For 9 crystals that contain sodium, the net spin moment per atom and band gap were calculated with HSE06 using VASP 6.6.1, and the results are given in the following table. The crystal structures had been relaxed with PBEsol before these calculations were made. Unlike the other columns, the mean atomic mass was taken from the formula rather than calculated.

| crystal | structure | net moment per atom (μB) | mean atomic mass (u) | band gap (eV) |
|---|---|---|---|---|
| NaMnAs | P4/nmm | 0.000 | 50.9 | 1.5 |
| Cs2NaFeF6 | Fm-3m | 0.500 | 45.9 | 5.1 |
| NaLa2FeO6 | R-3 | 0.300 | 45.3 | 2.5 |
| Na2FeSnS4 | I-42m | 0.000 | 43.6 | 2.1 |
| NaNiF3 | Cmcm | 0.400 | 27.7 | 6.1 |
| KNaMnF4 | I4mm | 0.714 | 27.6 | 3.5 |
| NaMnO2 | P-1 | 0.000 | 27.5 | 3.9 |
| Na3MnPCO7 | P2_1/m | 0.385 | 21.5 | 4.5 |
| NaMnH3 | cubic perovskite | 0.000 | 16.2 | 2.5 |

For the 3 crystals in the table that contain fluorine, the net spin moment per atom averaged 0.538 μB. The remaining crystals averaged 0.114 μB. A larger net spin moment per atom was usually found in the crystals whose band gap was larger. One exception was NaMnO2, whose band gap of 3.9 eV was larger than the 2.5 eV of NaLa2FeO6, while its net spin moment per atom, 0.000 μB, was smaller than that of NaLa2FeO6, 0.300 μB. In the comparison of NaNiF3 with KNaMnF4, the tendency did not hold either. NaNiF3 reached the larger band gap of the two (6.1 eV versus 3.5 eV), yet its net spin moment per atom (0.400 μB) was smaller than that of KNaMnF4 (0.714 μB). Not all of these crystals were necessarily accessible in practice. The calculations did not address this, and some structures were purely hypothetical.